Crystals of space group R-3m that contain nitrogen: bulk modulus and shear modulus

The table below lists bulk modulus and shear modulus for 10 crystals of space group R-3m that contain nitrogen. All values were calculated with PBE in the unnamed code.

| crystal | bulk modulus (GPa) | shear modulus (GPa) |
|---|---|---|
| GaAlN2 | 232 | 164.56 |
| Nb5C2N3 | 294 | 147.73 |
| Sc3AlN4 | 208 | 145.33 |
| Sc3InN4 | 189 | 123.14 |
| InAlN2 | 198 | 122.52 |
| ZrMoN2 | 282 | 117.03 |
| Sc3GaN4 | 200 | 113.46 |
| Hf3Ge3N8 | 195 | 111.46 |
| Ga3In2N5 | 184 | 94.72 |
| Y2ScGaN4 | 172 | 71.16 |

Sorting by shear modulus roughly sorts by bulk modulus too. A higher shear modulus mostly means a higher bulk modulus. Sc3InN4 and Sc3GaN4 go against this. Sc3InN4 has the higher shear modulus (123.14 GPa against 113.46 GPa), yet its bulk modulus is lower: 189 GPa against 200 GPa. The bulk modulus of Nb5C2N3 is the highest in the set (294 GPa). The bulk modulus of Y2ScGaN4 is the lowest (172 GPa).